# Sheets that contain antimony: mean nearest-neighbour distance, electron affinity and ionisation energy

7 sheets that contain antimony, each with its mean nearest-neighbour distance, electron affinity and ionisation energy. The numbers come from my SCAN calculations in VASP.

```
crystal       mean nearest-neighbour distance (Å)  electron affinity (eV)  ionisation energy (eV)
BiSbS3                                     2.7412                   5.976                   6.498
BiSbTeSe2                                  2.9063                   4.832                   5.813
Sb2Te3                                     2.9114                   4.240                   5.029
BiSbTe2S                                   2.9497                   4.383                   5.299
Bi2Sb2Te4SeS                               2.9642                   4.432                   5.270
GeSb2Te4                                   2.9859                   4.273                   5.011
BiSbTe2Se                                  2.9921                   4.463                   5.277
```

The electron affinity and the ionisation energy tend to rise together in this table. Compare Bi2Sb2Te4SeS and BiSbTe2S. The electron affinity of Bi2Sb2Te4SeS is larger (4.432 eV against 4.383 eV), but its ionisation energy, 5.270 eV, is lower than that of BiSbTe2S, 5.299 eV. The ionisation energy ranges from 5.011 eV for GeSb2Te4 to 6.498 eV for BiSbS3.